## Calculated defect formation energy and density of states near the Fermi level of carbon vacancies

This table lists the defect formation energy and density of states near the Fermi level of 12 carbon vacancies. All values were calculated with PBE in CP2K 2026.2.

```
crystal   crystal structure                                               defect  defect formation energy (eV)  DOS within 0.4 eV of the Fermi level (states/eV per atom)
Si4GeC                 P3m1                          C vacancy, cell of 23 atoms                          -1.4                                                      0.154
Si4GeC3               P-43m                          C vacancy, cell of 31 atoms                          -0.9                                                      0.041
Si3Ge5C4                 Pm            C vacancy (site 4 of 4), cell of 23 atoms                          -0.9                                                      0.124
ZrC               rock salt                          C vacancy, cell of 31 atoms                          -0.7                                                      0.227
TaNbC2                 R-3m           C vacancy (next to 6 Nb), cell of 31 atoms                           0.2                                                      0.337
TiNbCN               P4/mmm                          C vacancy, cell of 31 atoms                           0.2                                                      0.415
ZrTaC2                 R-3m                          C vacancy, cell of 27 atoms                           0.9                                                      0.265
Nb4C3N                 Fmm2            C vacancy (site 2 of 2), cell of 23 atoms                           0.9                                                      0.586
LaC2                 I4/mmm                          C vacancy, cell of 23 atoms                           0.9                                                      0.288
Zr2HfCN2               Immm                          C vacancy, cell of 29 atoms                           1.8                                                      0.282
TaSiC2               P6_3mc  C vacancy (next to 3 Si and 1 Ta), cell of 31 atoms                           2.0                                                      0.403
TaC             zinc blende                          C vacancy, cell of 31 atoms                           2.3                                                      0.446
```

As a rule, the density of states near the Fermi level is higher where the defect formation energy is higher. This is a tendency, not a strict law. The C vacancy in Zr2HfCN2 and the C vacancy in TiNbCN go against this tendency. The C vacancy in Zr2HfCN2 has the higher defect formation energy of the two (1.8 eV against 0.2 eV), yet its density of states near the Fermi level (0.282 states/eV per atom) is lower than that of the C vacancy in TiNbCN (0.415 states/eV per atom).

The C vacancy in TaSiC2 and the C vacancy in Nb4C3N also go against the tendency. The defect formation energy of the C vacancy in TaSiC2 is 2.0 eV and that of the C vacancy in Nb4C3N is 0.9 eV, while their densities of states near the Fermi level are 0.403 states/eV per atom and 0.586 states/eV per atom, so the density of states near the Fermi level of the C vacancy in TaSiC2 is lower. The highest density of states near the Fermi level here is that of the C vacancy in Nb4C3N, 0.586 states/eV per atom, and the lowest is that of the C vacancy in Si4GeC3, 0.041 states/eV per atom. On average, the density of states near the Fermi level is 0.106 states/eV per atom for the 3 crystals that contain germanium, and 0.361 states/eV per atom for the rest. Defect energies in this set are for neutral defects, with atoms exchanged with the pure elements.